### Crystals that contain antimony compared by bulk modulus and formation energy

Here we give calculated bulk modulus and formation energy for 9 crystals that contain antimony. All values come from optB88-vdW runs in CP2K 2026.2.

```
crystal,bulk modulus (GPa),formation energy (eV/atom)
Ba3SrBiSb (Imm2),25.4,-0.9038
Ba3SrBiSb (Pmmm),25.6,-0.9027
Ba3SrSb2 (Immm),26.6,-0.9462
BiSbTe2Se (R3m),30.4,-0.2386
SnBiSbTe4 (R3m),31.2,-0.2260
BiSbTeSe2 (R3m),34.2,-0.2442
GaIn2Sb2As (P3m1),41.3,-0.1368
AlGaInSb3 (P3m1),41.6,-0.1727
InBSb2 (R3m),48.1,0.4423
```

On the whole, entries whose formation energy is higher also show a higher bulk modulus. Ba3SrBiSb (Imm2) runs against this trend: its formation energy is higher than that of Ba3SrSb2 (-0.9038 eV/atom against -0.9462 eV/atom), yet its bulk modulus, at 25.4 GPa, is lower than the 26.6 GPa of Ba3SrSb2.